### Crystals that contain nitrogen: minimum direct gaps

For 10 crystals that contain nitrogen, the table reports the minimum direct gaps, computed at the PW91 level in Elk. All calculations start from structures previously relaxed with PBEsol. Mean atomic masses are included for reference. They follow from the formula of each crystal.

| crystal | mean atomic mass (u) | minimum direct gap (eV) |
|---|---|---|
| AlN (wurtzite) | 20.49 | 4.21 |
| GaN (rock salt) | 41.87 | 2.79 |
| ZnSiN2 (R3m) | 30.37 | 0.75 |
| InAlN2 (P3m1) | 42.45 | 1.00 |
| AlN (rock salt) | 20.49 | 5.71 |
| GaAlN2 (P3m1) | 31.18 | 2.90 |
| CdGeN2 (R-3m) | 53.26 | 0.96 |
| YAlN2 (P3m1) | 35.98 | 2.47 |
| ScAlN2 (P3m1) | 24.99 | 3.29 |
| BN (wurtzite) | 12.41 | 8.34 |

Values of the minimum direct gap lie between 0.75 eV, for ZnSiN2, and 8.34 eV, for BN. Crystals with a higher mean atomic mass tend to have a smaller minimum direct gap, although the relation is not strict. The tendency does not hold for GaN and ZnSiN2. Although the mean atomic mass of GaN is higher (41.87 u compared with 30.37 u), its minimum direct gap, 2.79 eV, is larger than that of ZnSiN2, 0.75 eV.